Below are formation energy and mean nearest-neighbour distance of 16 crystals of space group P6/mmm. All values were calculated with SevenNet-l3i5 using SevenNet 0.13.0.

| crystal | formation energy (eV/atom) | mean nearest-neighbour distance (Å) |
|---|---|---|
| FeCoSn2 | -0.1036 | 2.6222 |
| TiCo6Ge6 | -0.3356 | 2.4359 |
| FeSi | -0.4283 | 2.3941 |
| YRu3Si2 | -0.6684 | 2.5624 |
| FeSn | -0.0406 | 2.6655 |
| CoSi2 | 0.1676 | 2.3679 |
| GdRh5 | -0.3092 | 2.7045 |
| ZrRu3B2 | -0.4904 | 2.3096 |
| BaAsP | -0.6388 | 2.8946 |
| Na3N | 0.2309 | 2.4826 |
| FeGe | -0.1722 | 2.4804 |
| LaFe3Si2 | -0.5021 | 2.4842 |
| LaCu5 | -0.1708 | 2.6137 |
| KAs4ClO6 | -1.3455 | 2.0932 |
| ScNi5 | -0.3044 | 2.4415 |
| LaZn3Si2 | -0.2216 | 2.7063 |

The formation energy ranges from -1.3455 eV/atom for KAs4ClO6 to 0.2309 eV/atom for Na3N. Mean nearest-neighbour distance and formation energy look unrelated across these entries. Similar mean nearest-neighbour distance does not mean similar formation energy: Na3N and LaFe3Si2 have 2.4826 Å and 2.4842 Å, yet 0.2309 eV/atom and -0.5021 eV/atom. Going down the group gives a formation energy that grows at each step: FeSi -0.4283 eV/atom, FeGe -0.1722 eV/atom, FeSn -0.0406 eV/atom.